This table gives density of states near the Fermi level and work function for 16 films with (100) faces. The values are not measured. They were calculated with PBE, using SIESTA 5.4.2. Before these calculations, the structures had been relaxed with PBEsol, which is a different method.

| crystal | crystal structure | film | DOS within 0.2 eV of the Fermi level (states/eV per atom) | work function (eV) |
|---|---|---|---|---|
| ZrHfAu4(100) | C2/m | 17.4 Å | 0.80 | 4.7 |
| WMoSi4(100) | C2/m | 12.1 Å | 0.44 | 4.4 |
| VO2(100) | rutile | 6.8 Å | 0.39 | 5.6 |
| ScAu2(100) | I4/mmm | 3.5 Å | 0.80 | 4.1 |
| TiPdSi2(100) | Pmn2_1 | 7.8 Å | 0.48 | 4.3 |
| AuBiTe4(100) | P2/m | 5.9 Å | 0.81 | 4.9 |
| CoGe(100) | C2/m | 11.4 Å | 0.72 | 4.2 |
| Pd2SiGe(100) | Pmn2_1 | 3.4 Å | 0.43 | 4.6 |
| BaAg2As2(100) | I4/mmm | 9.0 Å | 0.22 | 3.1 |
| PtSi(100) | Pnma | 11.2 Å | 0.27 | 4.9 |
| NbSiAs(100) | P4/nmm | 7.0 Å | 0.58 | 4.3 |
| Ni3Ru(100) | Pmmn | 6.2 Å | 1.85 | 4.8 |
| CaNi2Ge2(100) | I4/mmm | 4.0 Å | 0.68 | 3.7 |
| MnAs(100) | Pnma | 10.8 Å | 0.50 | 4.7 |
| TiSi(100) | Pnma | 9.7 Å | 0.53 | 2.6 |
| Ag3Sn(100) | Pmmn | 9.6 Å | 0.26 | 4.3 |

Ni3Ru(100) has the highest density of states near the Fermi level, 1.85 states/eV per atom. BaAg2As2(100) has the lowest, 0.22 states/eV per atom. Knowing the density of states near the Fermi level of a crystal in this table does not tell us much about its work function.